**Data for crystals of space group Cm that contain sulfur: effective hole mass and density**

This table holds calculated effective hole mass and density for 8 crystals of space group Cm that contain sulfur. I ran the calculations in CP2K at the LDA level.

| crystal | hole mass (mₑ) | density (g/cm³) |
|---|---|---|
| Zn2AlAgSO3 | 2.335 | 5.393 |
| ScAl2InS6 | 1.445 | 3.401 |
| Mo4Te4Se3S | 1.432 | 7.317 |
| Zn5PbSe3S3 | 0.600 | 5.423 |
| Zn4Pb4SeS7 | 0.582 | 6.345 |
| Sn4SeS7 | 0.546 | 4.927 |
| Mg3Hg2Te3S2 | 0.477 | 5.287 |
| Cd4Pb4SeS7 | 0.470 | 6.008 |

I see no clear relation between the density and the effective hole mass in this table. A mean density of 6.004 g/cm³ is found for the 5 crystals that contain selenium, against 4.694 g/cm³ for the remaining ones.